**Crystals that contain hydrogen: minimum direct gaps**

This table holds calculated minimum direct gaps for 13 crystals that contain hydrogen. The calculations used WC as implemented in FLEUR. The crystal structures were relaxed beforehand with PBEsol. The column of mean atomic mass comes from the chemical formula alone.

| crystal | structure | mean atomic mass (u) | minimum direct gap (eV) |
|---|---|---|---|
| LiAlH4 | P-43m | 6 | 5.11 |
| MgH2 | Pa-3 | 9 | 3.32 |
| NaH | rock salt | 12 | 4.57 |
| MgZnFeH6 | F-43m | 17 | 1.97 |
| Mg2RuH6 | Fm-3m | 17 | 2.99 |
| KH | rock salt | 20 | 3.30 |
| Ca2OsH6 | Fm-3m | 31 | 2.66 |
| Rb2CaH4 | I4/mmm | 31 | 3.15 |
| Sr2RuH6 | Fm-3m | 31 | 2.21 |
| Na2PtH4 | I4/mmm | 35 | 2.12 |
| K2PtH4 | I4/mmm | 40 | 2.69 |
| LaH2F | P6/mmm | 40 | 2.39 |
| CsH | rock salt | 67 | 2.12 |

Range of the minimum direct gap: from 1.97 eV for MgZnFeH6 to 5.11 eV for LiAlH4. Where the mean atomic mass is higher, the minimum direct gap is usually smaller. K2PtH4 has a higher mean atomic mass than MgZnFeH6 (40 u against 17 u). Its minimum direct gap is nevertheless larger: 2.69 eV against 1.97 eV.